I ran PBEsol calculations in VASP for 8 point defects in crystals that contain chromium, and the table gives the resulting maximum atomic spin moment and maximum gap near the Fermi level.

```
crystal	crystal structure	defect	max. spin moment of an atom (μB)	max. gap near the Fermi level (eV)
Li4CrMoO8	Amm2	Mg-doped, cell of 28 atoms	0.7	2.6
Li3CrO4	Pmn2_1	12.5% F	1.7	2.4
MgCrO4	Cmcm	25% Nb	0.2	2.2
NaCrO2	R-3m	S-doped, cell of 28 atoms	2.8	1.1
CrGaO3	R3c	O vacancy, cell of 39 atoms	2.9	0.6
NaCrS2	R-3m	Cl-doped, −3% biaxial strain in the (0001) plane, cell of 28 atoms	2.7	0.5
CrGeTe3	–	Ga-doped, sheet, cell of 30 atoms	3.0	0.2
LiCrO2	R-3m	P-doped, cell of 28 atoms	2.8	0.2
```

- The maximum atomic spin moment ranged from 0.2 μB for MgCrO4 with 25% Nb up to 3.0 μB for Ga-doped CrGeTe3.
- Crystals with a larger maximum atomic spin moment mostly had a smaller maximum gap near the Fermi level.
- This did not hold for S-doped NaCrO2 compared with Cl-doped NaCrS2. With a larger maximum atomic spin moment of 2.8 μB against 2.7 μB, S-doped NaCrO2 still had a larger maximum gap near the Fermi level, 1.1 eV against 0.5 eV.